This table holds volume per atom and bulk modulus of 6 crystals of three elements, all worked out by calculation in the unnamed plane-wave code with rVV10.

```
crystal	volume per atom (Å³)	bulk modulus (GPa)
GeSnO2 (P4/nmm)	16.824	42.8
Pt3SnS8 (P-3m1)	20.206	48.3
ZrTeSe (P6_3mc)	29.031	33.5
CdGe2Br6 (P-3m1)	29.840	21.6
InGeTe3 (P-31m)	32.983	26.9
AlSnTe3 (P-31m)	33.288	27.1
```

A larger volume per atom tends to go with a lower bulk modulus, though not in every case. AlSnTe3 and CdGe2Br6 are an exception. The volume per atom of AlSnTe3, 33.288 Å³, exceeds that of CdGe2Br6, 29.840 Å³, yet the bulk modulus of AlSnTe3 is higher: 27.1 GPa against 21.6 GPa. Among the crystals, the 3 that contain tellurium average 31.767 Å³ in volume per atom. The others average 22.290 Å³.